SIESTA 5.4.2 calculations at the AM05 level gave the net spin moments per atom of the 14 crystals of three elements listed here. Crystal structures come from a prior relaxation with PBEsol. Mean atomic masses are taken from the formula and were not calculated.

| crystal | mean atomic mass (u) | net moment per atom (μB) |
|---|---|---|
| Ni2SiO4 (spinel) | 29.9 | 0.57 |
| GeNi2O4 (spinel) | 36.3 | 0.57 |
| Sr2VO4 (I4/mmm) | 41.5 | 0.11 |
| MnFeP2 (Cc) | 43.2 | 0.36 |
| VNiSi (half-Heusler) | 45.9 | 0.29 |
| BaCo3O4 (Cmmm) | 47.3 | 0.55 |
| TaVO4 (P-4m2) | 49.3 | 0.33 |
| Fe8CoNi3 (P-3m1) | 56.8 | 1.79 |
| Co2MoSi (Heusler) | 60.5 | 0.38 |
| TaCrC2 (R-3m) | 64.2 | 0.38 |
| Mn2PI (R-3m) | 66.9 | 1.30 |
| CoCuAg (P3m1) | 76.8 | 0.00 |
| LiCrTe2 (P-3m1) | 78.5 | 0.75 |
| MnZnSb2 (P4/nmm) | 91.0 | 0.00 |

Mean atomic mass and net spin moment per atom show no clear relation in this table.